## Calculated minimum direct gaps for crystals that contain oxygen

For 13 crystals that contain oxygen, minimum direct gaps as calculated with PBE using FLEUR MaX-R8.1. Before these calculations, all structures were relaxed with PBEsol. Mean atomic mass comes from the formula alone.

```
crystal,minimum direct gap (eV),mean atomic mass (u)
Mg5ZnO6 (P31m),3.04,23.57
TiO2 (rutile),1.89,26.62
NaCoO2 (R-3m),1.06,28.48
NbAlO4 (P-4m2),2.28,30.65
CaZrO3 (P4mm),3.84,35.86
HfSi2GeO8 (Cmm2),2.73,36.27
Mg2ZnCdO4 (P4/mmm),2.32,36.30
Li2TaNbO6 (P4/mmm),2.15,38.37
CaSb2O6 (P-31m),3.26,42.18
Ba3Zr2O7 (I4/mmm),3.30,58.87
ZrHfSn2O6 (R3m),2.73,60.31
ScNbPb2O6 (P4/mmm),1.44,64.83
LaAgO2 (R-3m),3.05,69.69
```

Here, knowing mean atomic mass says little about minimum direct gap. 3 crystals contain zirconium. Their mean minimum direct gap is 3.29 eV, that of the others 2.32 eV.

Despite close mean atomic mass values of 35.86 u and 36.30 u, CaZrO3 and Mg2ZnCdO4 differ clearly in minimum direct gap: 3.84 eV and 2.32 eV. Minimum direct gap is largest for CaZrO3 (3.84 eV) and smallest for NaCoO2 (1.06 eV).